**Calculated electron affinity, minimum direct gap and ionisation energy of films that contain silicon**

The following table holds calculated electron affinity, minimum direct gap and ionisation energy for 9 films that contain silicon. SIESTA 5.4.2 was used with LDA for all of them. The atomic positions and cells had already been relaxed with PBE.

```
crystal	crystal structure	film	electron affinity (eV)	minimum direct gap (eV)	ionisation energy (eV)
HfSiO4(110)	I4_1/amd	9.4 Å	3.938	4.19	8.127
ZrSiO4(001)	I4_1/a	10.6 Å	3.787	3.98	7.652
SiC(10-10)	P6_3mc	8.0 Å, H-capped	2.451	2.70	5.149
SiGeSn2(11-20)	P3m1	4.3 Å, H-capped	3.185	2.54	5.397
SiGe5(11-20)	P3m1	6.1 Å, H-capped	3.507	1.60	4.752
SiGe2Sn(110)	I-42d	8.3 Å, H-capped	3.681	1.24	4.666
SiGe4(001)	C2/m	11.0 Å, H-capped	3.664	1.15	4.813
HfSiC2(11-20)	P6_3mc	8.3 Å	2.877	1.09	3.918
Si7Ge(010)	Cmm2	14.2 Å, H-capped	4.159	0.63	4.576
```

No crystal in the table has an electron affinity above that of Si7Ge(010), which is 4.159 eV. No crystal has one below that of SiC(10-10), which is 2.451 eV. Sort the crystals by ionisation energy. The electron affinity then follows no clear trend.